The table below lists the minimum direct gap and surface energy of 11 films that contain aluminium, all calculated with PBEsol in Quantum ESPRESSO 7.5.

```
crystal            crystal structure    film  minimum direct gap (eV)  surface energy (J/m²)
AlAs(11-20)                 wurtzite  12.0 Å                    1.553                    0.7
AlCuSe2(110)                   I-42d   5.9 Å                    0.847                    0.4
AlGa2P3(100)                    Imm2   7.7 Å                    1.433                    0.9
AlGaB2N4(11-20)                 P3m1   4.3 Å                    1.577                    1.4
AlBPN(11-20)                     R3m   7.9 Å                    1.295                    1.6
AlN(110)                 zinc blende   6.2 Å                    2.711                    2.4
AlP(110)                 zinc blende   3.9 Å                    2.346                    0.8
Al3GaSb4(11-20)                  R3m   4.4 Å                    1.404                    0.5
Al3Ga2AsP4(11-20)                R3m   5.8 Å                    0.361                    1.0
Al2GaP2N(100)                   Imm2   5.4 Å                    0.415                    1.1
AlCuTe2(11-20)                  P3m1   4.2 Å                    1.729                    0.3
```

There is no obvious trend linking minimum direct gap to surface energy among these crystals. No other crystal in the table reaches the surface energy of AlN(110), 2.4 J/m², and none falls below that of AlCuTe2(11-20), 0.3 J/m². Splitting the table helps: the 4 entries that contain nitrogen average 1.6 J/m² in surface energy, the remaining ones 0.7 J/m².